# Table of maximum zone-centre phonon frequency without LO shift, density of states near the Fermi level and lattice parameter a for crystals of space group P4/nmm that contain silicon

For 8 crystals of space group P4/nmm that contain silicon I ran PBE calculations in the unnamed plane-wave code to get the maximum zone-centre phonon frequency without LO shift, density of states near the Fermi level and lattice parameter a. The values are in the table.

| crystal | max. phonon at Γ, no LO shift (cm⁻¹) | DOS within 0.2 eV of the Fermi level (states/eV per atom) | a (Å) |
|---|---|---|---|
| YTiSi | 291.7 | 0.94 | 4.037 |
| LuTiSi | 302.1 | 0.89 | 3.980 |
| ZrCuSi2 | 348.9 | 0.41 | 3.710 |
| ZrSiTe | 324.9 | 0.25 | 3.691 |
| TaSiAs | 407.8 | 0.25 | 3.513 |
| NbSiAs | 405.3 | 0.21 | 3.511 |
| WSiAs | 434.3 | 0.52 | 3.490 |
| MoSiAs | 438.0 | 0.59 | 3.467 |

YTiSi has the largest lattice parameter a in the table (4.037 Å), and MoSiAs has the smallest lattice parameter a (3.467 Å). Crystals with a larger lattice parameter a mostly have a lower maximum zone-centre phonon frequency without LO shift, though not in every case. One exception is ZrCuSi2: its lattice parameter a is larger than that of ZrSiTe (3.710 Å against 3.691 Å), yet its maximum zone-centre phonon frequency without LO shift is higher (348.9 cm⁻¹ against 324.9 cm⁻¹). Taking only the 4 crystals that contain arsenic, I get a mean lattice parameter a of 3.495 Å. The others give 3.854 Å.